## Calculated mean nearest-neighbour distance, density of states near the Fermi level and work function of sheets that contain tellurium

The table below lists the mean nearest-neighbour distance, density of states near the Fermi level and work function of 16 sheets that contain tellurium, which we calculate with PBEsol in Quantum ESPRESSO.

| crystal | mean nearest-neighbour distance (Å) | DOS within 0.2 eV of the Fermi level (states/eV per atom) | work function (eV) |
|---|---|---|---|
| ZrTe2 | 2.8811 | 0.328 | 5.0 |
| HfTe2 | 2.8630 | 0.292 | 4.7 |
| HfNbTe4 | 2.8115 | 0.552 | 4.6 |
| TaNbTe4 | 2.7771 | 0.955 | 5.0 |
| TiTe2 | 2.7442 | 0.484 | 4.8 |
| TaMoTe4 | 2.7348 | 0.717 | 5.0 |
| NbVTe4 | 2.7207 | 0.556 | 5.0 |
| WTe2 | 2.7197 | 0.167 | 4.4 |
| ReMoTe4 | 2.6925 | 0.362 | 4.4 |
| NbRuTe4 | 2.6818 | 0.246 | 4.3 |
| TiTeSe | 2.6145 | 0.487 | 5.2 |
| TiMoTe2Se2 | 2.5926 | 0.552 | 4.7 |
| HfTaTe2S2 | 2.5888 | 0.512 | 4.7 |
| CuTe | 2.5852 | 0.318 | 4.4 |
| TiTeS | 2.5160 | 0.298 | 5.1 |
| FeRuTeC | 2.1660 | 0.798 | 4.2 |

We find no clear link between density of states near the Fermi level and work function in these data. The 3 crystals that contain tantalum have a mean density of states near the Fermi level of 0.728 states/eV per atom, the others one of 0.418 states/eV per atom. The density of states near the Fermi level ranges from 0.167 states/eV per atom for WTe2 to 0.955 states/eV per atom for TaNbTe4.